The table collects the calculated outward shift of the neighbours and maximum shift of a host atom of 11 point defects in crystals that contain carbon, obtained with PBEsol as implemented in the unnamed code.

```
crystal    crystal structure                                                               defect  mean outward shift of neighbours (Å)  max. shift of a host atom (Å)
Si3CO8                    C2                            O vacancy (site 1 of 4), cell of 23 atoms                                 −0.25                            0.5
SnC                   P6_3mc                            C vacancy (site 4 of 4), cell of 47 atoms                                 −0.10                            0.1
Hf2CrCN2                P3m1                     C-on-N antisite (next to 6 Hf), cell of 24 atoms                                 −0.02                            0.0
CsCuC2              P4_2/mmc                                         Cu vacancy, cell of 31 atoms                                 −0.01                            0.1
HfMoCN                  P3m1                                    N-on-C antisite, cell of 36 atoms                                  0.00                            0.0
ZrHfC2                  R-3m                                  Zr-on-Hf antisite, cell of 28 atoms                                  0.01                            0.0
TiSiC2                   R3m                  C vacancy (next to 3 Si and 1 Ti), cell of 63 atoms                                  0.04                            0.2
CrMo3C2N2              P-6m2                                          C vacancy, cell of 31 atoms                                  0.04                            0.1
ZrTa5C6                P-3m1                            C vacancy (site 1 of 3), cell of 47 atoms                                  0.04                            0.0
TiC                     R-3m  Ti vacancy, +3% biaxial strain in the (111) plane, cell of 31 atoms                                  0.07                            0.1
TaNbSi2C4               P3m1                    Nb-on-Si antisite (site 1 of 2), cell of 32 atoms                                  0.13                            0.2
```

The largest outward shift of the neighbours in the table is found for the Nb-on-Si antisite in TaNbSi2C4 (0.13 Å), and the smallest outward shift of the neighbours for the O vacancy in Si3CO8 (−0.25 Å). A clear correlation between maximum shift of a host atom and outward shift of the neighbours is not found in the present data.